# Films that contain carbon: work function and density of states near the Fermi level

What follows are calculated work function and density of states near the Fermi level for 16 films that contain carbon. I did the calculations in VASP at the PBEsol level. Before these calculations I had relaxed the crystal structures with PBE.

```
crystal            crystal structure                     film  work function (eV)  DOS within 0.2 eV of the Fermi level (states/eV per atom)
ZrC(001)                   rock salt                   18.8 Å               4.103                                                       0.14
Si4Ge2SnC3(11-20)                R3m                    5.3 Å               4.522                                                       0.23
SiGeC(11-20)                    P3m1                    5.0 Å               4.702                                                       0.25
TiC(110)                   rock salt                   19.9 Å               3.999                                                       0.27
TaNbC2(11-20)                  P-6m2                    5.6 Å               4.138                                                       0.27
SiGe4C3(11-20)                  P3m1                    8.4 Å               4.561                                                       0.29
Si2GeC(11-20)                    R3m                    5.1 Å               4.840                                                       0.33
Ta4Mo2SiC5(100)                    –  10 Å, Mo at the surface               4.419                                                       0.38
NbC(001)                   rock salt                    6.7 Å               3.628                                                       0.42
Ta3V2MoC6(11-20)                   –   9 Å, Mo at the surface               4.438                                                       0.47
Si3C(11-20)                     P3m1                    5.1 Å               5.177                                                       0.48
Sc2CN(110)                    P4/mmm                   11.5 Å               4.211                                                       0.51
Ta2WCN2(010)                    Amm2                    9.2 Å               4.510                                                       0.58
WMoC(010)                     Pna2_1                   12.2 Å               4.305                                                       0.59
VC(001)                    rock salt                    8.3 Å               4.289                                                       0.60
Nb2CO(11-20)                   P-6m2                    9.0 Å               4.065                                                       0.65
```

In this table, density of states near the Fermi level does not follow work function in any consistent direction.